Results for films that contain carbon: surface energy and work function

What follows is a table of 7 films that contain carbon together with their surface energy and work function, each value calculated with PBE in VASP 6.6.1.

| crystal | crystal structure | film | surface energy (J/m²) | work function (eV) |
|---|---|---|---|---|
| Si3Ge4Sn2C(010) | Imm2 | 6.0 Å | 0.9 | 4.8 |
| HfTa2C3(001) | Immm | 19.2 Å | 3.6 | 4.2 |
| AlWCN(11-20) | P3m1 | 7.8 Å | 1.7 | 4.2 |
| Fe3C(100) | Pnma | 12.5 Å | 2.9 | 4.1 |
| ZrC(001) | rock salt | 7.1 Å | 1.6 | 3.8 |
| ScTiCN(11-20) | R3m | 9.4 Å | 2.6 | 3.5 |
| ZrTa4C5(010) | Immm | 9.0 Å | 1.5 | 3.4 |

The values for surface energy and work function appear unrelated in this table. Of the crystals in the table, HfTa2C3(001) has the highest surface energy, at 3.6 J/m², and Si3Ge4Sn2C(010) the lowest surface energy, at 0.9 J/m².